Below are the surface energy and mean nearest-neighbour distance of 9 films that contain vanadium. All values come from calculations with PBEsol in the unnamed plane-wave code.

| crystal | crystal structure | film | surface energy (J/m²) | mean nearest-neighbour distance (Å) |
|---|---|---|---|---|
| V6Mo(11-20) | R-3 | 5.6 Å | 3.22 | 2.4442 |
| NbVO4(110) | I4_1md | 4.7 Å | 1.05 | 1.8505 |
| Ta2VC3(010) | Immm | 6.5 Å | 1.70 | 2.0947 |
| VNi2(100) | Immm | 5.0 Å | 3.06 | 2.3931 |
| VW3(010) | Cmmm | 8.9 Å | 3.45 | 2.6287 |
| VReSi4(100) | C2/m | 11.5 Å | 2.68 | 2.5090 |
| Li2VAlO4(100) | Pmmn | 6.0 Å | 0.73 | 1.8418 |
| V2O5(100) | Pmmn | 7.1 Å | 0.46 | 1.6654 |
| VCoB2(100) | I-4m2 | 5.9 Å | 4.09 | 1.9277 |

There is a general trend in the table. When the mean nearest-neighbour distance is larger, the surface energy is in most cases higher as well. An exception can be seen in VReSi4(100) and VCoB2(100). With a mean nearest-neighbour distance of 2.5090 Å against 1.9277 Å, VReSi4(100) has the larger mean nearest-neighbour distance, and still its surface energy is lower: 2.68 J/m² against 4.09 J/m² for VCoB2(100). With 2.6287 Å, the mean nearest-neighbour distance of VW3(010) is the largest in the table. The mean nearest-neighbour distance of V2O5(100), 1.6654 Å, is the smallest.